**Surface energy and mean nearest-neighbour distance of films that contain oxygen**

Below are 11 films that contain oxygen. For each one the surface energy and mean nearest-neighbour distance were calculated with PET-OMAD-S, using UPET 0.3.1.

| crystal | crystal structure | film | surface energy (J/m²) | mean nearest-neighbour distance (Å) |
|---|---|---|---|---|
| MgZn3O4(11-20) | R-3m | 6.1 Å | 1.662 | 2.00 |
| SiGeO4(001) | P2_1 | 7.0 Å | 1.553 | 1.63 |
| Al3GaO6(11-20) | R-3 | 4.8 Å | 1.369 | 1.76 |
| SrTiO3(100) | I4/mcm | 11.0 Å | 1.045 | 1.98 |
| TiGeO4(100) | Cmmm | 6.5 Å | 0.479 | 1.83 |
| MgGeO3(001) | C2/m | 17.2 Å | 1.389 | 1.80 |
| LaNbO4(001) | I4_1/a | 11.7 Å | 0.365 | 1.95 |
| SiGeN2O(001) | P2_1 | 19.2 Å | 1.558 | 1.70 |
| SrCaTi2O6(100) | I-42m | 5.4 Å | 0.903 | 1.94 |
| LiNbO3(11-20) | R3c | 10.4 Å | 1.110 | 1.88 |
| CaCrO4(110) | I4_1/amd | 10.4 Å | 0.461 | 1.76 |

The mean nearest-neighbour distance and the surface energy show no clear relation in this table. A similar mean nearest-neighbour distance does not mean a similar surface energy. LaNbO4(001) and SrCaTi2O6(100) show this. Their mean nearest-neighbour distance values are 1.95 Å and 1.94 Å. Their surface energy values are 0.365 J/m² and 0.903 J/m². MgZn3O4(11-20) has the largest mean nearest-neighbour distance in the table, 2.00 Å. The smallest mean nearest-neighbour distance belongs to SiGeO4(001), with 1.63 Å.